# Survey of mean nearest-neighbour distance, linear thermal expansion coefficient at 300 K and Debye temperature across crystals of three elements

This section reports calculated mean nearest-neighbour distance, linear thermal expansion coefficient at 300 K and Debye temperature for 10 crystals of three elements. All values come from PBEsol calculations carried out in VASP 6.6.1.

```
crystal   structure  mean nearest-neighbour distance (Å)  linear thermal expansion at 300 K (×10⁻⁶/K)  elastic Debye temperature (K)
ZrHf2B6        R-3m                                 2.04                                            5                            776
Hf3TaB8      P6/mmm                                 2.02                                            5                            706
Mg3ZnSe4      P-43m                                 2.50                                            5                            244
Be3HgTe4      P-43m                                 2.50                                            8                            244
Sc2InN3       P-3m1                                 2.25                                            9                            672
LiOsO3          R3c                                 1.93                                            9                            504
La4Se3S       Pm-3m                                 2.98                                           11                            269
Y3Ag2Ir       P-3m1                                 2.99                                           12                            245
BaSr2Hg3      P-3m1                                 3.40                                           23                            151
NaMgSb       P4/nmm                                 2.98                                           24                            239
```

On balance, a larger mean nearest-neighbour distance goes with a lower Debye temperature in this set. ZrHf2B6 and LiOsO3 illustrate an exception: the mean nearest-neighbour distance of ZrHf2B6 (2.04 Å) is larger than that of LiOsO3 (1.93 Å), but the Debye temperature of ZrHf2B6 (776 K) is higher than that of LiOsO3 (504 K). The mean nearest-neighbour distance ranges from 1.93 Å for LiOsO3 up to 3.40 Å for BaSr2Hg3.